The table lists the ionisation energy and electron affinity of 8 films that contain zinc, calculated with LDA in CP2K. All calculations start from geometries previously relaxed with PBE.

| crystal | crystal structure | film | ionisation energy (eV) | electron affinity (eV) |
|---|---|---|---|---|
| ZnO(110) | zinc blende | 8.2 Å | 6.39 | 5.19 |
| MgZn3O4(010) | Amm2 | 11.9 Å | 6.14 | 6.05 |
| ZnCdHgS3(11-20) | P3m1 | 6.1 Å | 5.99 | 4.53 |
| ScZnInO4(11-20) | R3m | 6.9 Å | 5.85 | 4.23 |
| ZnHg4S5(11-20) | R3m | 6.2 Å | 5.85 | 4.82 |
| Zn4CdSe5(100) | I-4m2 | 8.2 Å | 5.74 | 4.23 |
| ZnHg4Te5(100) | I-4m2 | 4.6 Å | 5.30 | 3.80 |
| Mg2ZnO3(001) | Immm | 4.5 Å | 4.02 | 3.89 |

The table shows a tendency for ionisation energy and electron affinity to increase together: where the ionisation energy is higher, the electron affinity is mostly larger. The tendency does not hold for ZnO(110) compared with MgZn3O4(010). Although the ionisation energy of ZnO(110) is higher, 6.39 eV as opposed to 6.14 eV, its electron affinity of 5.19 eV is smaller than the 6.05 eV of MgZn3O4(010). In terms of ionisation energy, ZnO(110) (6.39 eV) and Mg2ZnO3(001) (4.02 eV) mark the two ends of the range.